Table of maximum shift of a host atom, defect formation energy and outward shift of the neighbours for point defects in crystals that contain antimony

Calculated data: maximum shift of a host atom, defect formation energy and outward shift of the neighbours of 10 point defects in crystals that contain antimony. Method: PBE. Program: VASP 6.6.1.

| crystal | crystal structure | defect | max. shift of a host atom (Å) | defect formation energy (eV) | mean outward shift of neighbours (Å) |
|---|---|---|---|---|---|
| GeSb4Te7 | P-3m1 | Te vacancy (site 3 of 4), cell of 35 atoms | 0.13 | 1.374 | -0.1 |
| SrHfSb2Te2 | P4mm | Te-on-Sb antisite, cell of 24 atoms | 0.07 | 0.038 | 0.0 |
| In5SbAsP3 | R3m | As-on-P antisite (site 2 of 3), cell of 30 atoms | 0.07 | -0.054 | 0.1 |
| Al2Ga2InSb5 | R3m | Ga-on-Al antisite (site 2 of 2), cell of 30 atoms | 0.00 | 0.018 | 0.0 |
| Ga4Sb3As | P3m1 | As-on-Ga antisite (site 4 of 4), cell of 32 atoms | 0.12 | 1.310 | 0.1 |
| Ga2SbP | P-4m2 | P-on-Ga antisite, cell of 32 atoms | 0.21 | 1.681 | 0.0 |
| GaAlSb2 | R3m | Sb-on-Al antisite, cell of 28 atoms | 0.28 | 1.667 | 0.3 |
| AlGaSbP | R3m | Sb vacancy, cell of 27 atoms | 0.59 | 2.106 | -0.3 |
| GaInSbAs | P3m1 | As-on-Ga antisite, cell of 36 atoms | 0.12 | 1.309 | 0.1 |
| GeSb2Te2S2 | – | S-on-Te antisite (next to 3 Sb), sheet, cell of 28 atoms | 0.13 | -0.182 | 0.0 |

The maximum shift of a host atom follows the defect formation energy in most cases. A higher defect formation energy tends to mean a larger maximum shift of a host atom. The Te-on-Sb antisite in SrHfSb2Te2 goes against this: its defect formation energy is higher than that of the S-on-Te antisite in GeSb2Te2S2 (0.038 eV against -0.182 eV), yet its maximum shift of a host atom is smaller (0.07 Å against 0.13 Å). The mean maximum shift of a host atom is 0.29 Å over the 3 crystals that contain phosphorus. Over the others it is 0.12 Å. The Sb vacancy in AlGaSbP has the largest maximum shift of a host atom in the table, 0.59 Å. The Ga-on-Al antisite in Al2Ga2InSb5 has the smallest maximum shift of a host atom, 0.00 Å.